Computed band gap, volume per atom, effective electron mass and formation energy for crystals of space group P3m1 that contain oxygen

The band gap, volume per atom, effective electron mass and formation energy shown here for 7 crystals of space group P3m1 that contain oxygen come from LAK calculations run in VASP.

```
crystal     band gap (eV)  volume per atom (Å³)  electron mass (mₑ)  formation energy (eV/atom)
BaTiO3                2.4                14.212               1.733                       -2.87
LuScO3                4.2                12.281               1.059                       -3.77
GdScO3                4.0                13.082               1.051                       -3.70
YScO3                 4.2                12.697               1.011                       -3.80
ScBiO3                2.1                13.763               0.415                       -2.39
Zr2HfPb3O9            3.7                14.980               0.375                       -2.87
ScInO3                2.8                12.134               0.370                       -2.81
```

The band gap and the formation energy mostly move in opposite directions, so a larger band gap usually means a lower formation energy. ScInO3 doesn't follow this tendency: its band gap is larger than that of BaTiO3 (2.8 eV against 2.4 eV), yet its formation energy is higher (-2.81 eV/atom against -2.87 eV/atom).